**Calculated density of states near the Fermi level and work function for films with (001) faces**

We calculate the density of states near the Fermi level and work function of 17 films with (001) faces with PBEsol, using SIESTA, and collect the results below. The crystal structures come from an earlier relaxation with r2SCAN.

```
crystal       crystal structure    film  DOS within 0.2 eV of the Fermi level (states/eV per atom)  work function (eV)
LaBi(001)             rock salt  19.7 Å                                                       0.13               3.563
ZrTiSi4(001)               C2/m  21.7 Å                                                       0.24               4.106
CuAg(001)                P2_1/m  17.9 Å                                                       0.27               4.330
NiSi(001)                 P2_13   8.9 Å                                                       0.31               4.708
CuAgSn(001)              I4/mmm  18.9 Å                                                       0.32               4.344
Sr2VO4(001)              I4/mmm  12.6 Å                                                       0.35               1.338
YGe3(001)                  Cmcm   3.9 Å                                                       0.40               4.243
Co2MoB4(001)               Immm  12.3 Å                                                       0.42               4.878
CoNiB2(001)              P2_1/m  16.0 Å                                                       0.49               4.331
Sr2FeO3(001)               Immm  12.4 Å                                                       0.50               0.806
HfGe2(001)                 Cmcm   5.6 Å                                                       0.51               4.182
CoWP(001)                  Pnma  10.0 Å                                                       0.62               4.126
Ni3Se4(001)                C2/m  10.5 Å                                                       0.72               5.238
WP(001)                    Pnma   6.2 Å                                                       0.85               4.810
Pd4Se(001)              P-42_1c   5.6 Å                                                       0.87               4.949
LaSi(001)                  Pnma   9.0 Å                                                       0.94               2.544
W3Mo2(001)                 C2/m   5.0 Å                                                       0.96               3.429
```

The table shows no clear relation between the work function and the density of states near the Fermi level. Crystals that contain tungsten, 3 in all, average 0.81 states/eV per atom in density of states near the Fermi level, against 0.46 states/eV per atom for the remainder.